### Minimum direct gaps of crystals that contain copper

The minimum direct gaps given here for 8 crystals that contain copper were obtained by calculation, using B3LYP as implemented in PySCF. The crystal structures had been relaxed with PBEsol before these calculations were made. The mean atomic mass depends only on the formula and is listed for reference, not as a calculated result.

| crystal | structure | mean atomic mass (u) | minimum direct gap (eV) |
|---|---|---|---|
| AlCuTe2 | P3m1 | 86.4 | 0.3 |
| ZnCu2GeSe4 | I-42m | 72.6 | 0.9 |
| ZnCu2GeS4 | I-42m | 49.2 | 1.8 |
| CuBr | zinc blende | 71.7 | 1.9 |
| CuCl | wurtzite | 49.5 | 2.1 |
| Cu3AgO2 | R-3m | 55.1 | 2.3 |
| CuCl | zinc blende | 49.5 | 2.3 |
| ScCuS2 | P3m1 | 43.2 | 2.8 |

Of all crystals in the table, ScCuS2 has the largest minimum direct gap (2.8 eV) and AlCuTe2 the smallest (0.3 eV). Crystals with a higher mean atomic mass mostly have a smaller minimum direct gap, though not in every case. Compare Cu3AgO2 with ZnCu2GeS4. Although Cu3AgO2 has the higher mean atomic mass (55.1 u, against 49.2 u for ZnCu2GeS4), its minimum direct gap of 2.3 eV is larger than the 1.8 eV of ZnCu2GeS4.